I calculated the mean nearest-neighbour distance, band gap and electron affinity of 12 films that contain aluminium with r2SCAN+rVV10, using the unnamed plane-wave code, and the values are collected below.

```
crystal           crystal structure    film  mean nearest-neighbour distance (Å)  band gap (eV)  electron affinity (eV)
Al4SbAsP2(11-20)                R3m   6.0 Å                                2.390            0.3                     5.0
AlWO4(110)                     C2/m  14.5 Å                                1.867            1.1                     4.5
Mg2AlAgS4(100)                I-42m  11.3 Å                                2.299            2.0                     4.5
AlCu2BS4(100)                   I-4   7.6 Å                                2.021            1.4                     4.3
Al5As3P2(11-20)                 R3m   8.0 Å                                2.378            1.6                     4.2
AlInCu2O4(10-10)              P-3m1   8.1 Å                                1.878            0.6                     4.2
AlInO3(10-10)              P6_3/mmc   5.6 Å                                1.886            2.1                     4.1
Al2PN(11-20)                   P3m1  10.5 Å                                1.974            1.4                     3.8
Al3GaP2N2(11-20)               P3m1   7.0 Å                                2.014            1.8                     3.7
AlGa3PN3(010)                    Cm   6.7 Å                                1.916            2.0                     3.6
SrAlGaSe4(101)               P4/nbm   4.8 Å                                2.483            2.8                     3.0
ScAlN2(010)                  Pna2_1  10.3 Å                                1.899            3.0                     1.8
```

SrAlGaSe4(101) has the largest mean nearest-neighbour distance in the table (2.483 Å), and AlWO4(110) has the smallest mean nearest-neighbour distance (1.867 Å). Knowing the band gap of a crystal here says little about its mean nearest-neighbour distance.